The table below lists distance to the site's neighbours, substitution energy and change in volume per atom for 14 point defects in crystals that contain aluminium. All values were calculated with PBEsol in VASP 6.6.1.

| crystal | crystal structure | defect | mean distance to neighbours (Å) | substitution energy (eV) | change in volume (%) |
|---|---|---|---|---|---|
| YAlNi | P-62m | Cu-doped, cell of 27 atoms | 2.822 | 0.391 | 0.63 |
| Al2Ru | Fddd | Hg-doped, cell of 24 atoms | 2.717 | 2.457 | 2.08 |
| Al2Fe | I4/mmm | Ga-doped, cell of 27 atoms | 2.713 | 0.357 | 0.04 |
| AlGaSbP | R3m | Mg-doped, cell of 28 atoms | 2.627 | 0.463 | 0.16 |
| AlIn2AsP2 | P3m1 | Si-doped, cell of 24 atoms | 2.543 | 1.310 | −0.52 |
| Al4GaP5 | I-4 | Se-doped, cell of 30 atoms | 2.517 | 0.497 | 0.35 |
| Al2In3As5 | Cm | P-doped, cell of 30 atoms | 2.507 | −0.091 | −0.72 |
| MnAlFe2 | Heusler | Cr-doped, cell of 32 atoms | 2.404 | 0.052 | 0.04 |
| Zr2AlC | P6_3/mmc | B-doped, cell of 32 atoms | 2.326 | 1.361 | 0.83 |
| Sc4AlN5 | R-3m | Cd-doped, cell of 40 atoms | 2.281 | 5.143 | 2.25 |
| AlGa3In4N8 | P3m1 | Pb-doped, cell of 48 atoms | 2.194 | 2.013 | 0.90 |
| AlIn2N3 | P3m1 | Sn-doped, cell of 36 atoms | 2.183 | 2.844 | 2.36 |
| ScAlO3 | R32 | In-doped, cell of 40 atoms | 2.167 | 5.010 | 0.64 |
| Al2GaInN4 | P-42m | Ti-doped, cell of 32 atoms | 1.992 | −0.632 | 0.83 |

Cd-doped Sc4AlN5 has the highest substitution energy in the table, at 5.143 eV. Ti-doped Al2GaInN4 has the lowest, at −0.632 eV. Crystals with a higher substitution energy mostly have a larger change in volume per atom as well. It is a tendency, not a strict rule. Against this, Si-doped AlIn2AsP2 has a higher substitution energy than Ti-doped Al2GaInN4 (1.310 eV against −0.632 eV). Its change in volume per atom, −0.52 %, is smaller than that of Ti-doped Al2GaInN4, 0.83 %. Each defect is neutral. Its energy is for atoms exchanged with the pure elements.